### Crystals that contain tin, volume per atom and density

For 12 crystals that contain tin, we calculated the volume per atom and density with PBE, using VASP. The results are collected in the following table. The mean atomic mass is taken from the formula of each crystal rather than from the calculations.

| crystal | structure | volume per atom (Å³) | density (g/cm³) | mean atomic mass (u) |
|---|---|---|---|---|
| BeSnI3 | cubic perovskite | 44.4 | 3.81 | 101.68 |
| AgSn2SeI3 | P4mm | 39.4 | 4.84 | 114.99 |
| ScSn3Se | Pm-3m | 34.4 | 4.63 | 96.01 |
| Sn2Sb3Te2 | R-3m | 31.0 | 6.56 | 122.56 |
| Sn4SeS3 | Pm | 26.2 | 5.15 | 81.25 |
| SnH2 | P1 | 24.0 | 2.79 | 40.24 |
| Sn4H | P-43m | 23.8 | 6.65 | 95.17 |
| SnS3 | I4/mmm | 22.2 | 4.01 | 53.72 |
| Si3Sn | Im-3m | 19.5 | 4.32 | 50.74 |
| SnO | Pmma | 18.3 | 6.11 | 67.35 |
| SnBi2O5 | I-4m2 | 15.4 | 8.34 | 77.08 |
| SnH2 | F-43m | 11.8 | 5.64 | 40.24 |

BeSnI3 has the largest volume per atom of all entries (44.4 Å³), while SnH2 (F-43m) has the smallest (11.8 Å³). In most cases, the crystal with the larger volume per atom also has the higher mean atomic mass. SnH2 (P1) and SnBi2O5 go against this tendency. With a volume per atom of 24.0 Å³, SnH2 (P1) is above SnBi2O5 (15.4 Å³), while the mean atomic mass of SnH2 (P1), 40.24 u, is lower than that of SnBi2O5, 77.08 u. SnH2 (P1) and Sn4H have nearly the same volume per atom (24.0 Å³ and 23.8 Å³), but clearly different values of the mean atomic mass: 40.24 u and 95.17 u.